Listed below are 6 films with (110) faces with their band gap and electron affinity. All values were calculated with PBE, using ABINIT 10.8.3. Crystal structures were relaxed with PBEsol before these calculations.

```
crystal        crystal structure    film  band gap (eV)  electron affinity (eV)
TiC(110)             zinc blende  14.9 Å          0.160                    3.36
Pb5TeSe4(110)               C2/m   8.2 Å          0.982                    3.66
AlP(110)             zinc blende   9.7 Å          0.990                    4.73
RbH(110)               rock salt  12.6 Å          2.297                    0.87
SiS2(110)                  I-42d   9.5 Å          2.420                    4.29
AlN(110)             zinc blende   9.3 Å          2.632                    3.03
```

There is no clear relation between the band gap and the electron affinity in this table. AlP(110) has the largest electron affinity in the table, at 4.73 eV, and RbH(110) the smallest, at 0.87 eV.